We tabulate the band gap and electron affinity for 9 films with (100) faces. Every entry was calculated. The method is vdW-DF-cx, and the program is SIESTA. All structures had been relaxed with PBE before this step.

\begin{tabular}{lrrrr}
\hline
crystal & crystal structure & film & band gap (eV) & electron affinity (eV) \\
\hline
AlGa2SbAs2(100) & I-4m2 & 8.4 Å & 0.871 & 3.86 \\
HfO2(100) & P4\_2/nmc & 19.7 Å & 3.806 & 1.93 \\
GeSnO4(100) & Cmmm & 13.1 Å & 0.576 & 7.33 \\
In3SbAsP(100) & Imm2 & 4.4 Å & 1.025 & 3.68 \\
Pb5Te4Se(100) & C2/m & 6.6 Å & 0.602 & 3.89 \\
KMgSb(100) & P4/nmm & 9.7 Å & 1.089 & 2.18 \\
Al4InSb5(100) & Imm2 & 8.9 Å & 0.880 & 3.87 \\
SiGe(100) & Pmma & 5.9 Å, H-capped & 1.654 & 3.13 \\
In4SeS5(100) & C2 & 19.5 Å & 0.443 & 5.48 \\
\hline
\end{tabular}

The band gap mostly falls as the electron affinity grows. A few crystals may break this pattern. Compare GeSnO4(100) with In4SeS5(100). The electron affinity is larger for GeSnO4(100), at 7.33 eV against 5.48 eV. The band gap of GeSnO4(100), 0.576 eV, is nevertheless larger than that of In4SeS5(100), 0.443 eV. HfO2(100) has the largest band gap in the table, at 3.806 eV. In4SeS5(100) has the smallest, at 0.443 eV.